Below are calculated values of maximum atomic spin moment and outward shift of the neighbours for 7 point defects in crystals that contain aluminium. The calculations used PBE in GPAW 26.7.0.

```
crystal  crystal structure                                                                                defect  max. spin moment of an atom (μB)  mean outward shift of neighbours (Å)
AlFe             CsCl type                                                   Al-on-Fe antisite, cell of 32 atoms                              1.30                                 0.111
AlGaS3                C2/m                                                          Ga vacancy, cell of 29 atoms                              0.27                                -0.056
Al4SbP3                R3m                                            Al vacancy (site 4 of 4), cell of 31 atoms                              0.19                                -0.061
AlF3                  Cmcm                                             F vacancy (site 2 of 4), cell of 23 atoms                              0.10                                -0.029
Al4As3P               Pmm2                                                           P vacancy, cell of 31 atoms                              0.08                                -0.199
AlH3                 Fd-3m                                                           H vacancy, cell of 63 atoms                              0.08                                -0.043
Al4C3                 C2/m  C vacancy (6-fold site), +1.2% biaxial strain in the (11-20) plane, cell of 27 atoms                              0.00                                 0.011
```

These data show no clear trend of maximum atomic spin moment with outward shift of the neighbours. The outward shift of the neighbours ranges from -0.199 Å for the P vacancy in Al4As3P to 0.111 Å for the Al-on-Fe antisite in AlFe.